## Table of mean nearest-neighbour distance, Young's modulus and transverse speed of sound for crystals that contain oxygen

This table gives mean nearest-neighbour distance, Young's modulus and transverse speed of sound for 14 crystals that contain oxygen. Calculations done in MACE at the MACE-MPA-0 level.

\begin{tabular}{lrrrr}
\hline
crystal & structure & mean nearest-neighbour distance (Å) & Young's modulus (GPa) & transverse speed of sound (km/s) \\
\hline
Lu2TaAsO8 & Cm & 1.9422 & 201 & 3.059 \\
Na2ZnSiO4 & C222\_1 & 1.8579 & 69 & 2.854 \\
Sr2HfTiO6 & C2/m & 2.1103 & 199 & 3.482 \\
Sc3BiO6 & R3 & 2.1216 & 167 & 3.389 \\
Zr3Hf2O10 & C2/m & 2.2066 & 240 & 3.403 \\
LaYNb2O8 & P2 & 2.0054 & 146 & 3.145 \\
Mg3CdO4 & Pm-3m & 2.2209 & 199 & 4.075 \\
Zr3Nb2O10 & C2/m & 2.1877 & 230 & 3.711 \\
Zn4CdO5 & R3m & 2.0147 & 92 & 2.433 \\
In4SiO8 & C2/m & 1.9858 & 104 & 2.621 \\
SnSiO4 & C222\_1 & 1.6926 & 44 & 2.469 \\
Ba2ZrTaO6 & Fm-3m & 2.2385 & 192 & 3.222 \\
MgZn3Cd2O6 & P3m1 & 2.0265 & 79 & 2.303 \\
Sc2InCu3O6 & C2/m & 1.9261 & 100 & 2.705 \\
\hline
\end{tabular}

Transverse speed of sound runs from 2.303 km/s for MgZn3Cd2O6 up to 4.075 km/s for Mg3CdO4. Where the Young's modulus is higher, the transverse speed of sound is mostly higher as well. Compare Lu2TaAsO8 and Sc3BiO6. Lu2TaAsO8 has the higher Young's modulus, 201 GPa against 167 GPa. But its transverse speed of sound is lower, 3.059 km/s against 3.389 km/s.

Not all of these crystals may be possible to make. Calculations of this kind cannot tell. Some are only known on paper.